# Calculated longitudinal speed of sound and mean nearest-neighbour distance for crystals of space group Amm2

For 7 crystals of space group Amm2, longitudinal speed of sound and mean nearest-neighbour distance were calculated with SevenNet-l3i5 in SevenNet 0.13.0. The table sums up what came out. Mean atomic mass is listed for reference only. It comes from the formula, not from the calculations.

| crystal | longitudinal speed of sound (km/s) | mean nearest-neighbour distance (Å) | mean atomic mass (u) |
|---|---|---|---|
| Sr4InAuN2 | 3.41 | 2.69 | 86 |
| RbNbSe3 | 3.54 | 2.70 | 83 |
| ScNbPb2O6 | 4.40 | 2.05 | 65 |
| AlFe3Ni3Sb | 5.21 | 2.50 | 62 |
| ZrHf2NbO8 | 5.27 | 2.06 | 56 |
| Sr2ScTaO6 | 6.06 | 2.13 | 50 |
| MgZnGe4O10 | 7.04 | 1.88 | 34 |

The highest longitudinal speed of sound in the table belongs to MgZnGe4O10, at 7.04 km/s, and the lowest to Sr4InAuN2, at 3.41 km/s. There are no exceptions here: the order by mean atomic mass is exactly the reverse of the order by longitudinal speed of sound. Averaged over the 4 crystals that contain oxygen, the longitudinal speed of sound is 5.69 km/s. The others average 4.05 km/s.